# Transverse speed of sound, maximum zone-centre phonon frequency without LO shift, minimum optical phonon frequency and shear modulus of crystals of space group Pmn2_1

The following 17 crystals of space group Pmn2_1 are listed with their transverse speed of sound, maximum zone-centre phonon frequency without LO shift, minimum optical phonon frequency and shear modulus, as calculated in MACE 0.3.16 with MACE-MPA-0.

\begin{tabular}{lrrrr}
\hline
crystal & transverse speed of sound (km/s) & max. phonon at Γ, no LO shift (cm⁻¹) & min. optical phonon at Γ (cm⁻¹) & shear modulus (GPa) \\
\hline
In2SeS & 1.47 & 283 & 35.0 & 11.30 \\
TiWO5 & 3.32 & 880 & 35.9 & 59.44 \\
ZrPtSi2 & 2.22 & 315 & 50.6 & 44.47 \\
PdPtGe2 & 1.96 & 216 & 56.2 & 42.99 \\
Li2ZnSnS4 & 2.49 & 389 & 57.4 & 19.21 \\
AgIrGe2 & 1.87 & 216 & 60.8 & 37.66 \\
Al2SbAs & 2.67 & 319 & 63.1 & 28.24 \\
HfTiN & 3.17 & 498 & 63.1 & 95.80 \\
TaNbO4 & 2.99 & 624 & 66.7 & 68.51 \\
CoPtSi2 & 3.00 & 422 & 71.0 & 85.93 \\
Ti2Pt2SiGe & 2.77 & 363 & 72.0 & 80.74 \\
PdIrSi2 & 2.76 & 376 & 72.5 & 76.81 \\
VCoAs2 & 3.08 & 281 & 104.3 & 69.81 \\
Mo2AsP & 3.76 & 345 & 121.3 & 114.05 \\
CoNiSiGe & 3.25 & 354 & 122.5 & 76.13 \\
Mn2CoNiP2 & 3.58 & 404 & 124.9 & 90.42 \\
FeNiSi2 & 4.16 & 357 & 142.6 & 103.74 \\
\hline
\end{tabular}

In most cases, the higher the shear modulus, the higher the transverse speed of sound. The tendency does not hold for Ti2Pt2SiGe and TiWO5. Although the shear modulus of Ti2Pt2SiGe (80.74 GPa) is higher than that of TiWO5 (59.44 GPa), its transverse speed of sound (2.77 km/s) is lower than that of TiWO5 (3.32 km/s).

Compared with CoNiSiGe, CoPtSi2 too has the higher shear modulus (85.93 GPa against 76.13 GPa) but a transverse speed of sound that is lower (3.00 km/s against 3.25 km/s). The highest shear modulus belongs to Mo2AsP, at 114.05 GPa. The lowest belongs to In2SeS, at 11.30 GPa. The 3 crystals that contain nickel have a mean shear modulus of 90.10 GPa, the others one of 59.64 GPa.